### Computed distance to the site's neighbours, change in volume per atom, maximum gap near the Fermi level and substitution energy for point defects in crystals that contain copper

We tabulate the distance to the site's neighbours, change in volume per atom, maximum gap near the Fermi level and substitution energy for 17 point defects in crystals that contain copper. Every entry was calculated. The method is r2SCAN+rVV10, and the program is the unnamed code.

| crystal | crystal structure | defect | mean distance to neighbours (Å) | change in volume (%) | max. gap near the Fermi level (eV) | substitution energy (eV) |
|---|---|---|---|---|---|---|
| GaCuS2 | I-42d | Pb-doped, cell of 32 atoms | 2.744 | 5.87 | 0.95 | 3.0 |
| Cu3AsS4 | Pmn2_1 | Pb-doped, cell of 32 atoms | 2.799 | 4.95 | 0.51 | 1.0 |
| InCuO2 | R-3m | Se-doped, cell of 28 atoms | 2.102 | 4.77 | 0.71 | 3.4 |
| Cu2O | Pn-3m | In-doped, cell of 48 atoms | 2.325 | 2.39 | 0.77 | 0.2 |
| Cu2ZnSnS4 | I-4 | Ge-doped, cell of 32 atoms | 2.564 | 2.22 | 0.25 | 2.6 |
| Cu2ZnSnSe4 | I-42m | Au-doped, cell of 32 atoms | 2.565 | 1.45 | 0.24 | 0.9 |
| Zn2GaCuS4 | I-42m | Al-doped, cell of 32 atoms | 2.282 | 1.37 | 1.69 | 1.2 |
| MgCu2SiS4 | Pmn2_1 | Ga-doped, cell of 32 atoms | 2.264 | 1.08 | 2.23 | 0.4 |
| Cu2AgPS4 | I-42m | Mn-doped, cell of 32 atoms | 2.329 | 1.08 | 0.98 | 0.0 |
| YCuO2 | R-3m | Ag-doped, cell of 28 atoms | 2.038 | 0.79 | 2.91 | 0.5 |
| BaCuSi2P3 | P2_1/m | Al-doped, cell of 28 atoms | 2.386 | 0.24 | 0.38 | 0.1 |
| In4CuAg3Te8 | P-4 | Bi-doped, cell of 32 atoms | 2.795 | 0.22 | 0.28 | 1.3 |
| Cu3PSe4 | Pmn2_1 | Si-doped, cell of 32 atoms | 2.292 | 0.11 | 0.40 | −1.3 |
| CuInS2 | P-4m2 | Cd-doped, cell of 32 atoms | 2.514 | −0.06 | 0.47 | 0.4 |
| CuIrGeS4 | Imma | Al-doped, cell of 28 atoms | 2.391 | −0.13 | 0.79 | −1.5 |
| CuBSe2 | I-42d | S-doped, cell of 32 atoms | 1.954 | −1.12 | 1.65 | −0.6 |
| InCuSe2 | I-42d | Li-doped, cell of 40 atoms | 2.498 | −1.32 | 0.28 | −0.2 |

The highest substitution energy belongs to Se-doped InCuO2, with 3.4 eV. The lowest belongs to Al-doped CuIrGeS4, with −1.5 eV. The substitution energy mostly grows with the change in volume per atom. A few crystals may break this pattern. Compare In-doped Cu2O with Bi-doped In4CuAg3Te8. The change in volume per atom is larger for In-doped Cu2O, at 2.39 % against 0.22 %. The substitution energy of In-doped Cu2O, 0.2 eV, is nevertheless lower than that of Bi-doped In4CuAg3Te8, 1.3 eV. The 3 crystals that contain phosphorus have a mean substitution energy of −0.4 eV. The remaining crystals average 0.9 eV. The defect energies use the pure elements as the source and sink of atoms. The defects are neutral.